Calculation setup: PBE+U, code VASP. The table gives net spin moment per atom, formation energy and volume per atom for 7 crystals that contain manganese.

| crystal | structure | net moment per atom (μB) | formation energy (eV/atom) | volume per atom (Å³) |
|---|---|---|---|---|
| CsK2Mn3F9 | P6_3/mmc | 0.00 | -3.00 | 16.6 |
| Mn4Bi2O11 | C2/m | 0.00 | -1.71 | 11.5 |
| MnCo3P4O16 | Pm | 0.00 | -2.17 | 11.7 |
| Ti2MnCrO6 | P1 | 0.10 | -2.91 | 11.2 |
| Mn3CdFe4O12 | C2/m | 0.19 | -1.70 | 10.6 |
| Mn3Cd3B4O12 | R3 | 0.23 | -2.25 | 12.8 |
| K3MnCo2F9 | P6_3/mmc | 0.73 | -2.78 | 15.2 |

In this set, net spin moment per atom does not follow volume per atom in any clear way.